Calculations with GPAW at the PBE level furnish the gap between filled and empty levels and maximum atomic spin moment of the 13 point defects in crystals that contain yttrium collected in the following table. Before these calculations, the structures were relaxed using PBEsol.

\begin{tabular}{lrrrr}
\hline
crystal & crystal structure & defect & gap between filled and empty levels (eV) & max. spin moment of an atom (μB) \\
\hline
Y2Si2O7 & P2\_1/c & 25\% Zr & 0.180 & 0.59 \\
YAlO3 & Imma & Zr-doped, cell of 40 atoms & 0.233 & 0.54 \\
YCd2BiBr2O4 & Pm & 25\% S & 0.162 & 0.29 \\
YNbO4 & C2/c & 12.5\% N & 0.473 & 0.25 \\
LaYAl2O6 & R32 & Pb-doped, cell of 40 atoms & 0.222 & 0.24 \\
La3YO6 & Cm & 8.33\% N & 0.260 & 0.24 \\
Y2TeO6 & R-3 & H interstitial, cell of 37 atoms & 0.251 & 0.22 \\
YGa3N4 & P3m1 & 6.25\% Ge & 0.000 & 0.16 \\
NaLiY2O4 & P2\_1 & Na-on-Y antisite (site 2 of 2), cell of 32 atoms & 0.000 & 0.12 \\
YAl5N6 & P3m1 & Pb-doped, cell of 36 atoms & 0.082 & 0.10 \\
YAl2N3 & Cmc2\_1 & 25\% Zn & 0.000 & 0.09 \\
Y3SiF5 & P-62m & Y vacancy, cell of 26 atoms & 0.000 & 0.09 \\
LaYO3 & P3m1 & 25\% Ca & 0.000 & 0.08 \\
\hline
\end{tabular}

On the whole, crystals with a larger gap between filled and empty levels also have a larger maximum atomic spin moment, though the tendency is not without exceptions. The tendency does not hold for La3YO6 with 8.33% N and Y2Si2O7 with 25% Zr. Although the gap between filled and empty levels of La3YO6 with 8.33% N is larger (0.260 eV as against 0.180 eV), its maximum atomic spin moment of 0.24 μB is smaller than the 0.59 μB of Y2Si2O7 with 25% Zr. Those crystals that contain oxygen, 9 in number, average 0.198 eV in gap between filled and empty levels, whereas the rest average 0.021 eV.